The 10 point defects in crystals that contain silicon in the table below are compared by their distance to the site's neighbours and change in volume per atom, which were computed with MACE at the MACE-MPA-0 level.

```
crystal     crystal structure                      defect  mean distance to neighbours (Å)  change in volume (%)
TaSi3Ge2C2                 Cm  Sb-doped, cell of 24 atoms                             2.14                 3.525
Si7C                    P-4m2   O-doped, cell of 32 atoms                             2.34                 2.041
Si3Ge2                     Cm  Al-doped, cell of 30 atoms                             2.46                 0.872
CoNiSi2                Pmc2_1  Ga-doped, cell of 32 atoms                             2.48                 0.857
SiGe6C                   P3m1  Sn-doped, cell of 32 atoms                             2.55                 1.765
SiGe15                   P3m1                    2.22% Bi                             2.70                 1.277
HfSi2                    Cmcm                      25% Zr                             2.79                 0.817
ZrReSi                  P-62m  Hf-doped, cell of 27 atoms                             2.87                -0.262
YTiSi                  P4/nmm                    12.5% Al                             2.91                 1.222
Zr2Si                  I4/mcm  Hf-doped, cell of 24 atoms                             3.20                -0.242
```

Crystals with a larger distance to the site's neighbours tend to have a smaller change in volume per atom, although this is a general tendency and not a strict rule. Not all crystals fit this pattern, as the case of Sn-doped SiGe6C and Al-doped Si3Ge2 shows: the distance to the site's neighbours of Sn-doped SiGe6C is larger (2.55 Å against 2.46 Å), while its change in volume per atom is larger (1.765 % against 0.872 %). Another case that goes against the trend involves SiGe15 with 2.22% Bi and Ga-doped CoNiSi2, where the distance to the site's neighbours of SiGe15 with 2.22% Bi (2.70 Å) is larger than that of Ga-doped CoNiSi2 (2.48 Å), while the change in volume per atom of SiGe15 with 2.22% Bi, at 1.277 %, is larger than that of Ga-doped CoNiSi2, at 0.857 %. At 3.525 %, the change in volume per atom of Sb-doped TaSi3Ge2C2 is the largest in the table, whereas Hf-doped ZrReSi has the smallest change in volume per atom, with -0.262 %.